For this exercise I calculated the mean nearest-neighbour distance and maximum atomic spin moment of 9 crystals of space group P4/mmm with r2SCAN, running VASP, and collected the results in the table below. Unlike the other columns, the mean atomic mass needs no calculation beyond the formula.

| crystal | mean nearest-neighbour distance (Å) | max. spin moment of an atom (μB) | mean atomic mass (u) |
|---|---|---|---|
| Ca2IrSnO6 | 2.1413 | 0.580 | 49 |
| Ba2RuSnO6 | 2.1961 | 1.489 | 59 |
| CoNi6Sn | 2.4891 | 2.123 | 66 |
| MnAl2 | 2.5213 | 2.232 | 36 |
| MnGa2 | 2.5260 | 2.512 | 65 |
| SrTiFe2O6 | 2.0125 | 3.388 | 34 |
| MnIn2 | 2.8165 | 3.664 | 95 |
| MnNi6Pt5 | 2.5939 | 3.759 | 115 |
| MnCrTe2 | 2.8976 | 4.460 | 91 |

The maximum atomic spin moment ranges from 0.580 μB for Ca2IrSnO6 up to 4.460 μB for MnCrTe2. Crystals with a larger maximum atomic spin moment mostly have a larger mean nearest-neighbour distance as well. Not every pair fits. The mean nearest-neighbour distance of SrTiFe2O6 is smaller than that of CoNi6Sn (2.0125 Å against 2.4891 Å), although the maximum atomic spin moment of SrTiFe2O6 is larger (3.388 μB against 2.123 μB). Take the series MnAl2 2.232 μB, MnGa2 2.512 μB, MnIn2 3.664 μB. One element goes down its group step by step, and each step raises the maximum atomic spin moment.